Calculated Fermi velocity, formation energy and density of states near the Fermi level of crystals of two elements

The Fermi velocity, formation energy and density of states near the Fermi level of 9 crystals of two elements are shown below. They were computed with VASP at the r2SCAN+rVV10 level.

| crystal | structure | mean Fermi velocity (×10⁵ m/s) | formation energy (eV/atom) | DOS within 0.2 eV of the Fermi level (states/eV per atom) |
|---|---|---|---|---|
| Sn3C | P3m1 | 6.61 | 0.5638 | 0.43 |
| CuRu3 | Pmm2 | 2.96 | 0.2409 | 1.15 |
| V2W | I4/mmm | 4.31 | -0.0541 | 1.13 |
| Nb3Pd | Cmmm | 4.79 | -0.1699 | 0.81 |
| Mn3Si | Cu3Au type | 1.93 | -0.1828 | 0.84 |
| TaN | rock salt | 10.15 | -1.0437 | 0.40 |
| ZrPt3 | Cu3Au type | 3.95 | -1.1181 | 0.15 |
| TiN | rock salt | 7.38 | -2.0611 | 0.40 |
| ZrN | rock salt | 10.52 | -2.0718 | 0.32 |

Most crystals with a higher formation energy also show a higher density of states near the Fermi level. Sn3C goes against this tendency when set beside V2W. Its formation energy is higher (0.5638 eV/atom against -0.0541 eV/atom). Its density of states near the Fermi level is lower (0.43 states/eV per atom against 1.13 states/eV per atom). Sn3C has the highest formation energy in the table (0.5638 eV/atom). The lowest belongs to ZrN (-2.0718 eV/atom). The mean formation energy is -1.7255 eV/atom for the 3 crystals that contain nitrogen. It is -0.1200 eV/atom for the rest.